## Calculated change in volume per atom and distance to the site's neighbours across point defects in crystals that contain selenium

The values of change in volume per atom and distance to the site's neighbours in the table come from MS2 calculations in GPAW on 8 point defects in crystals that contain selenium.

| crystal | crystal structure | defect | change in volume (%) | mean distance to neighbours (Å) |
|---|---|---|---|---|
| Cu3Se2 | P-42_1m | 25% Cl | 1.99 | 2.5964 |
| ZnSe | wurtzite | 25% Fe, +2% biaxial strain in the (0001) plane | 0.03 | 2.4863 |
| Zn3Cd3SeS5 | P3m1 | Bi-doped, cell of 36 atoms | 1.94 | 2.7708 |
| Cd4SeS3 | P3m1 | 25% In | 3.99 | 2.5984 |
| Bi2SeO2 | I4/mmm | 25% Pb | 0.47 | 2.4051 |
| Zn4SeS3 | Pm | 25% In | 8.74 | 2.6426 |
| Zn2TeSe | P3m1 | 25% Al | 3.02 | 2.5714 |
| In2SeS2 | C2 | 25% Br | 9.22 | 3.0630 |

- Crystals with a larger distance to the site's neighbours mostly have a larger change in volume per atom as well.
- An exception is Bi-doped Zn3Cd3SeS5, whose distance to the site's neighbours of 2.7708 Å is larger than that of Cd4SeS3 with 25% In (2.5984 Å), while its change in volume per atom, 1.94 %, is smaller than that of Cd4SeS3 with 25% In, 3.99 %.
- The 4 crystals that contain sulfur have a mean distance to the site's neighbours of 2.7687 Å, the others one of 2.5148 Å.
- Of all entries, In2SeS2 with 25% Br has the largest distance to the site's neighbours, at 3.0630 Å, and Bi2SeO2 with 25% Pb has the smallest, at 2.4051 Å.